### Films that contain germanium: band gap, ionisation energy and electron affinity

Below are 9 films that contain germanium. For each, band gap, ionisation energy and electron affinity were computed with r2SCAN in the unnamed plane-wave code. PBE was used for the relaxation that preceded these calculations.

```
crystal              crystal structure                     film  band gap (eV)  ionisation energy (eV)  electron affinity (eV)
Si3Ge2Sn2C3(11-20)                 R3m                    7.3 Å          0.285                   4.620                   4.335
MgZn3CdGeO6(10-10)                   –  10 Å, Ge at the surface          1.631                   5.897                   4.266
GePb3C2(11-20)                    P3m1                    4.0 Å          0.614                   4.799                   4.185
Sc2GeTe3Se(100)                   Imm2                   11.6 Å          0.761                   4.910                   4.148
Ge4Sn(100)                        C2/m         12.1 Å, H-capped          0.606                   4.591                   3.986
K6Au6Ge3Te4Se8(010)                  –  10 Å, Te at the surface          1.557                   5.254                   3.697
Ge3Sn(11-20)                       R3m          6.4 Å, H-capped          1.175                   4.810                   3.635
K6Au6Ge3Se8S4(010)                   –   10 Å, S at the surface          1.830                   5.336                   3.506
Si2GeSn(11-20)                    P3m1          4.1 Å, H-capped          2.770                   5.592                   2.822
```

Where the band gap is larger, the ionisation energy is mostly higher too. Ge4Sn(100) and Si3Ge2Sn2C3(11-20) go against this. Ge4Sn(100) has the larger band gap (0.606 eV against 0.285 eV) but the lower ionisation energy (4.591 eV against 4.620 eV). The highest ionisation energy belongs to MgZn3CdGeO6(10-10) (5.897 eV), and the lowest ionisation energy to Ge4Sn(100) (4.591 eV).